## Point defects in crystals that contain sodium compared by gap between filled and empty levels, outward shift of the neighbours, maximum shift of a host atom and maximum atomic spin moment

The table below holds calculated values of gap between filled and empty levels, outward shift of the neighbours, maximum shift of a host atom and maximum atomic spin moment for 10 point defects in crystals that contain sodium. All of them come from r2SCAN runs in VASP 6.6.1.

```
crystal	crystal structure	defect	gap between filled and empty levels (eV)	mean outward shift of neighbours (Å)	max. shift of a host atom (Å)	max. spin moment of an atom (μB)
Na2PdC2	P-3m1	C vacancy, cell of 29 atoms	0.468	-0.8	0.840	0.5
Na4HgP2	R-3m	Na vacancy (10-fold site), cell of 27 atoms	0.000	-0.1	0.371	0.1
NaSi2N3	Cmc2_1	N vacancy (3-fold site), cell of 35 atoms	1.149	-0.1	0.203	0.2
NaAlI4	Pnma	Na vacancy, cell of 23 atoms	0.000	0.0	0.130	0.1
Na6BrClO2	Fm-3m	Br vacancy, cell of 39 atoms	0.138	0.0	0.015	0.0
NaBiF6	Fm-3m	Na vacancy, cell of 31 atoms	0.000	0.0	0.009	0.1
K2NaAlF6	Fm-3m	Al vacancy, cell of 39 atoms	1.999	0.0	0.424	0.5
NaLiTa2O6	R3	Na vacancy, cell of 39 atoms	0.000	0.0	0.289	0.1
NaTi2BiO6	R3	Na vacancy, cell of 39 atoms	0.393	0.1	0.148	0.2
NaSbO2	C2/c	Sb vacancy, cell of 31 atoms	0.000	0.6	1.236	0.1
```

Crystals with a larger maximum atomic spin moment mostly have a larger gap between filled and empty levels as well. The Na vacancy in Na4HgP2 breaks the pattern relative to the Br vacancy in Na6BrClO2. Its maximum atomic spin moment is larger (0.1 μB against 0.0 μB), and still its gap between filled and empty levels is smaller (0.000 eV against 0.138 eV).